Crystals that contain hafnium: volume per atom and density

For 11 crystals that contain hafnium, we calculated the volume per atom and density with SevenNet-l3i5 in SevenNet 0.13.0, and the results are gathered in the table below. The mean atomic mass is not a calculated result. It follows directly from the chemical formula.

| crystal | mean atomic mass (u) | volume per atom (Å³) | density (g/cm³) |
|---|---|---|---|
| HfGaCo (P-62m) | 102 | 15.33 | 11.092 |
| Zr2HfRuN2 (Amm2) | 82 | 14.84 | 9.139 |
| NaHf2BiO6 (Amm2) | 68 | 14.23 | 7.995 |
| BaSrHf2O6 (I-42m) | 68 | 14.40 | 7.815 |
| Ba4ZrHf2SnO12 (I4/mmm) | 65 | 14.93 | 7.277 |
| SrHfTiPbO6 (Pmmm) | 62 | 13.34 | 7.684 |
| ZrHfCd2O6 (P4/mmm) | 59 | 14.10 | 6.957 |
| HfVO4 (P2_1/m) | 49 | 18.76 | 4.329 |
| Hf2SiGeO8 (Imm2) | 49 | 10.83 | 7.483 |
| Zr2HfGeO8 (Amm2) | 47 | 11.47 | 6.775 |
| HfTi2GeO8 (P3) | 40 | 25.05 | 2.623 |

Among these crystals, HfTi2GeO8 has the largest volume per atom, at 25.05 Å³, and Hf2SiGeO8 the smallest volume per atom, at 10.83 Å³. We find no clear connection between the mean atomic mass and the volume per atom in these crystals.